The table lists the band gaps of 18 crystals that contain oxygen, calculated with WC in FLEUR. The geometries used here come from a relaxation with r2SCAN. No calculation is needed for the mean atomic mass, which follows from the formula.

| crystal | mean atomic mass (u) | band gap (eV) |
|---|---|---|
| VInO3 (R3c) | 42.8 | 0.00 |
| Ba2TiRuO6 (P4/mmm) | 52.0 | 0.00 |
| BaSrTiNbO6 (F-43m) | 46.2 | 0.00 |
| Fe2O3 (R-3c) | 31.9 | 0.00 |
| Rb3BrO (Pm-3m) | 70.5 | 0.47 |
| TiSnO3 (Imma) | 42.9 | 0.61 |
| FeSbO2F2 (C2/c) | 41.3 | 0.65 |
| MgCdO2 (P3m1) | 42.2 | 0.78 |
| NaCuO2 (Cmc2_1) | 29.6 | 1.00 |
| Ti2SnPbO6 (I4mm) | 51.8 | 1.15 |
| TaClO2 (P4/mmm) | 62.1 | 1.21 |
| ZrSnO3 (P4mm) | 51.6 | 1.28 |
| In6WO12 (R-3) | 56.0 | 1.96 |
| Ba2ZrTiO6 (Fm-3m) | 51.0 | 2.34 |
| TiO2 (Pbcn) | 26.6 | 2.63 |
| Ba2NbAlO6 (Fm-3m) | 49.1 | 3.04 |
| La2O3 (R-3c) | 65.2 | 3.64 |
| SrTiO3 (R-3) | 36.7 | 3.69 |

La2O3 and SrTiO3 have nearly the same band gap (3.64 eV and 3.69 eV) but clearly different mean atomic masses: 65.2 u and 36.7 u. In this table, band gap and mean atomic mass show no clear relation.

Band gaps from WC usually come out smaller than the measured ones.